We calculated the band gaps of 19 crystals that contain arsenic with HSE06@PBE, using GPAW 26.7.0, and collected the results in the table below. We took structures that had already been relaxed with PBEsol. Unlike the other columns, the mean atomic mass is simply worked out from the formula.

\begin{tabular}{lrr}
\hline
crystal & band gap (eV) & mean atomic mass (u) \\
\hline
LiAsSe2 (C2/m) & 0.3 & 59.95 \\
Al2InSb2As (Cm) & 1.2 & 81.20 \\
SrZn2AsP (P3m1) & 1.3 & 64.86 \\
Mg6As2PBr3 (R32) & 1.4 & 47.20 \\
MgGeAs2 (Pna2\_1) & 1.5 & 61.69 \\
LiZnAs (half-Heusler) & 1.6 & 49.08 \\
ZnGeAsP (I2\_12\_12\_1) & 1.6 & 60.98 \\
K2Be2AsP (P-6m2) & 1.6 & 33.69 \\
K2AgAs (Cmcm) & 1.8 & 65.25 \\
Cs2SiAsP (Ima2) & 1.9 & 79.96 \\
Al2AsP (Ima2) & 1.9 & 39.96 \\
Al2Ga2AsP3 (Amm2) & 2.0 & 45.16 \\
Li4Mg4AsP3 (P-43m) & 2.0 & 24.40 \\
Al2AsP (Pmn2\_1) & 2.0 & 39.96 \\
AlGa4As2P3 (Cm) & 2.1 & 54.86 \\
Al6AsP5 (Cm) & 2.2 & 32.64 \\
Mg3AsN (Pnma) & 2.3 & 32.37 \\
Sn2As2O7 (P2\_1/c) & 3.3 & 45.39 \\
CaAs2O6 (P-31m) & 5.4 & 31.77 \\
\hline
\end{tabular}

Of all the crystals listed, CaAs2O6 has the largest band gap at 5.4 eV, while LiAsSe2 has the smallest at 0.3 eV. There is a tendency for a higher mean atomic mass to come with a smaller band gap, with some exceptions. For AlGa4As2P3 against K2Be2AsP it works the other way: the higher mean atomic mass belongs to AlGa4As2P3 (54.86 u against 33.69 u), but the band gap of AlGa4As2P3 is larger (2.1 eV against 1.6 eV). Mg3AsN and CaAs2O6 have nearly the same mean atomic mass (32.37 u and 31.77 u), but clearly different band gaps: 2.3 eV for Mg3AsN and 5.4 eV for CaAs2O6.